### Volume per atom and density of crystals of space group C2/m that contain phosphorus

Below are volume per atom and density of 7 crystals of space group C2/m that contain phosphorus. The values come from PBE calculations run in VASP. Mean atomic mass follows directly from composition and needs no calculation.

| crystal | volume per atom (Å³) | density (g/cm³) | mean atomic mass (u) |
|---|---|---|---|
| P3C | 21.4 | 2.0 | 26 |
| B5P | 8.7 | 2.7 | 14 |
| Al3B2P | 13.6 | 2.7 | 22 |
| Ge3P4 | 19.2 | 4.2 | 49 |
| MgReP3 | 16.1 | 6.3 | 61 |
| In3PN2 | 16.8 | 6.7 | 67 |
| Sn2P | 24.9 | 6.0 | 89 |

The table shows a tendency for mean atomic mass to follow volume per atom. Crystals with a larger volume per atom mostly have a higher mean atomic mass. The tendency does not hold for P3C and MgReP3. Despite a larger volume per atom (21.4 Å³ against 16.1 Å³), P3C has a lower mean atomic mass, 26 u against 61 u. The largest volume per atom in the table belongs to Sn2P (24.9 Å³), the smallest to B5P (8.7 Å³). Expect slightly large volumes from PBE, and so slightly low densities.